**The Fermi velocity and density of states near the Fermi level of crystals of space group R-3m**

Calculations with FLEUR MaX-R8.1 at the PBEsol level furnish the Fermi velocity and density of states near the Fermi level of the 9 crystals of space group R-3m collected in the following table. Structural relaxation had been carried out in advance with PBE. The mean atomic mass depends only on the formula and is therefore not a calculated quantity.

| crystal | mean Fermi velocity (×10⁵ m/s) | mean atomic mass (u) | DOS within 0.2 eV of the Fermi level (states/eV per atom) |
|---|---|---|---|
| ZnHgS2 | 4.232 | 83 | 0.31 |
| ZrHfC2 | 5.916 | 73 | 0.15 |
| Hg2TeS | 5.510 | 140 | 0.56 |
| PdPt | 3.330 | 151 | 1.95 |
| TiMoN2 | 5.365 | 43 | 0.55 |
| AlAuTe2 | 7.129 | 120 | 0.45 |
| CoPt | 3.816 | 127 | 1.10 |
| CaZrAs2 | 5.904 | 70 | 0.17 |
| Co2PtRh | 3.278 | 104 | 1.25 |

At 1.95 states/eV per atom, the density of states near the Fermi level of PdPt is the highest in the table, whereas that of ZrHfC2, at 0.15 states/eV per atom, is the lowest. A higher density of states near the Fermi level tends to go with a lower Fermi velocity in this table.

Compare Hg2TeS with ZnHgS2: the density of states near the Fermi level is higher for Hg2TeS (0.56 states/eV per atom, against 0.31 states/eV per atom), whereas the Fermi velocity is higher (5.510 ×10⁵ m/s, against 4.232 ×10⁵ m/s). For the other crystals the mean density of states near the Fermi level is 0.36 states/eV per atom, while for the 3 that contain platinum it is 1.43 states/eV per atom.